### Computed surface energy, work function, density of states near the Fermi level and mean nearest-neighbour distance for films that contain silicon

For 13 films that contain silicon I ran PBEsol calculations in GPAW to get the surface energy, work function, density of states near the Fermi level and mean nearest-neighbour distance. The values are in the table.

```
crystal         crystal structure    film  surface energy (J/m²)  work function (eV)  DOS within 0.2 eV of the Fermi level (states/eV per atom)  mean nearest-neighbour distance (Å)
Ba2SiGe(010)                 Amm2   7.5 Å                   0.86                3.11                                                       0.88                                 2.93
NbSi2(0001)                P6_222  11.0 Å                   2.53                4.13                                                       0.75                                 2.57
MoSi2(001)                 I4/mmm  15.6 Å                   2.61                4.50                                                       0.27                                 2.56
TaSi2(0001)                P6_222   4.4 Å                   2.41                4.41                                                       0.61                                 2.56
HfSi2(100)                   Cmcm   7.3 Å                   2.15                4.64                                                       0.65                                 2.51
Fe3Si(110)                  Fm-3m   7.9 Å                   2.60                4.91                                                       0.87                                 2.39
IrSi(001)                    Pnma   9.4 Å                   2.50                4.84                                                       0.49                                 2.38
PdPtSi2(100)               Pmn2_1   7.1 Å                   1.68                4.87                                                       0.38                                 2.38
FeSiGe(010)                  Ima2  11.4 Å                   1.92                4.87                                                       0.54                                 2.37
Si2Ge2SnC(100)               Imm2   7.2 Å                   0.83                4.78                                                       0.28                                 2.18
Si3Ge3PbC(010)                 Cm  11.5 Å                   0.79                4.38                                                       0.30                                 2.17
Si2GeC(010)                    Cm   8.6 Å                   0.77                4.62                                                       0.15                                 2.01
Si5C3(010)                     Cm   4.8 Å                   1.28                4.73                                                       0.13                                 1.80
```

The mean nearest-neighbour distance of Ba2SiGe(010), 2.93 Å, is the largest mean nearest-neighbour distance here, while that of Si5C3(010), 1.80 Å, is the smallest mean nearest-neighbour distance. Where the mean nearest-neighbour distance is larger, the density of states near the Fermi level is usually higher too. The rule is not strict. I note MoSi2(001) as an exception. Against FeSiGe(010), it has the larger mean nearest-neighbour distance (2.56 Å against 2.37 Å), while its density of states near the Fermi level is lower (0.27 states/eV per atom against 0.54 states/eV per atom). Similar mean nearest-neighbour distance, different density of states near the Fermi level: NbSi2(0001) has 2.57 Å and 0.75 states/eV per atom, MoSi2(001) has 2.56 Å and 0.27 states/eV per atom.